## Computed basal-plane lattice thermal conductivity at 300 K and Debye temperature of selected crystals that contain boron

Listed below are 7 crystals that contain boron together with their basal-plane lattice thermal conductivity at 300 K and Debye temperature. All values were obtained from PBEsol calculations performed in VASP 6.6.1.

```json
[
  {"crystal": "BN (wurtzite)", "basal-plane lattice thermal conductivity at 300 K (W/(m K))": 729, "elastic Debye temperature (K)": 1905.51},
  {"crystal": "B3SbAsP (P3m1)", "basal-plane lattice thermal conductivity at 300 K (W/(m K))": 197, "elastic Debye temperature (K)": 643.11},
  {"crystal": "B2PN (P3m1)", "basal-plane lattice thermal conductivity at 300 K (W/(m K))": 52, "elastic Debye temperature (K)": 1233.51},
  {"crystal": "NaBO2 (I-42d)", "basal-plane lattice thermal conductivity at 300 K (W/(m K))": 11, "elastic Debye temperature (K)": 871.43},
  {"crystal": "AlBSbAs (R3m)", "basal-plane lattice thermal conductivity at 300 K (W/(m K))": 7, "elastic Debye temperature (K)": 404.69},
  {"crystal": "LiPbBO4 (I-4)", "basal-plane lattice thermal conductivity at 300 K (W/(m K))": 7, "elastic Debye temperature (K)": 350.89},
  {"crystal": "ScBS3 (R-3c)", "basal-plane lattice thermal conductivity at 300 K (W/(m K))": 3, "elastic Debye temperature (K)": 439.40}
]
```

Within the table, the Debye temperature is highest for BN, at 1905.51 K, and lowest for LiPbBO4, at 350.89 K. The basal-plane lattice thermal conductivity at 300 K and the Debye temperature broadly increase together: where the basal-plane lattice thermal conductivity at 300 K is higher, the Debye temperature is usually higher. LiPbBO4 and ScBS3 run against the tendency: with a basal-plane lattice thermal conductivity at 300 K of 7 W/(m K) against 3 W/(m K), LiPbBO4 has the higher basal-plane lattice thermal conductivity at 300 K, whereas its Debye temperature, 350.89 K against 439.40 K, is lower.